Current results on density and mean nearest-neighbour distance for crystals of space group P4_2/mmc that contain oxygen

The table below lists the density and mean nearest-neighbour distance I have calculated so far for 15 crystals of space group P4_2/mmc that contain oxygen, using PBE in VASP 6.6.1. The mean atomic mass in the table is not a calculated result. It follows directly from the formula of each crystal.

```
crystal     density (g/cm³)  mean nearest-neighbour distance (Å)  mean atomic mass (u)
MnO                   5.079                                 1.98                  35.5
ZnO                   5.413                                 2.03                  40.7
FeO                   5.825                                 1.92                  35.9
CuO                   5.873                                 1.96                  39.8
NiO                   6.165                                 1.89                  37.3
BaNaZrBiO6            6.214                                 2.27                  55.7
TaO2F                 6.262                                 1.97                  58.0
CoO                   6.445                                 1.88                  37.5
BaCaLuAsO6            6.623                                 2.09                  52.3
BaSrHfTiO6            6.683                                 2.18                  54.7
BaSrHfNbO6            6.996                                 2.22                  59.2
SrTiSnPbO6            7.026                                 2.16                  55.7
BaNaHfBiO6            7.288                                 2.25                  64.4
BaTiSnPbO6            7.460                                 2.17                  60.7
PdO                   7.879                                 2.05                  61.2
```

Among these results, CoO has the smallest mean nearest-neighbour distance (1.88 Å) and BaNaZrBiO6 the largest mean nearest-neighbour distance (2.27 Å). Broadly, a crystal with a higher mean atomic mass also has a larger mean nearest-neighbour distance in these results. I note an exception in PdO compared with BaNaZrBiO6: its mean atomic mass is higher (61.2 u versus 55.7 u), while its mean nearest-neighbour distance is smaller (2.05 Å versus 2.27 Å).

PBE usually gives volumes slightly larger than measured, and so densities slightly too low.